Using r2SCAN in VASP, we obtain the formation energy and volume per atom of 13 crystals of space group P4_2/mnm. The table below lists the results.

| crystal | formation energy (eV/atom) | volume per atom (Å³) |
|---|---|---|
| Ta2PtO6 | −2.2882 | 12.046 |
| WO2 | −2.0173 | 11.085 |
| SnO2 | −1.9021 | 12.145 |
| Fe2TeO6 | −1.4413 | 10.816 |
| MgBi2O6 | −1.4240 | 12.759 |
| CuBi2O6 | −0.8256 | 12.728 |
| CdS | −0.7587 | 26.738 |
| HgBi2O6 | −0.7488 | 14.368 |
| HgS | −0.1630 | 27.487 |
| GaSb | −0.1470 | 30.502 |
| WSe2 | −0.1177 | 21.445 |
| In3Os | −0.0792 | 22.803 |
| Zn2C | 0.5498 | 12.474 |

On the whole, the volume per atom rises with the formation energy, with some exceptions. An exception is Zn2C: its formation energy of 0.5498 eV/atom is higher than that of CdS (−0.7587 eV/atom), while its volume per atom of 12.474 Å³ is smaller than that of CdS (26.738 Å³). Although CdS and HgBi2O6 share almost the same formation energy (−0.7587 eV/atom and −0.7488 eV/atom), their volume per atom is clearly different, 26.738 Å³ and 14.368 Å³.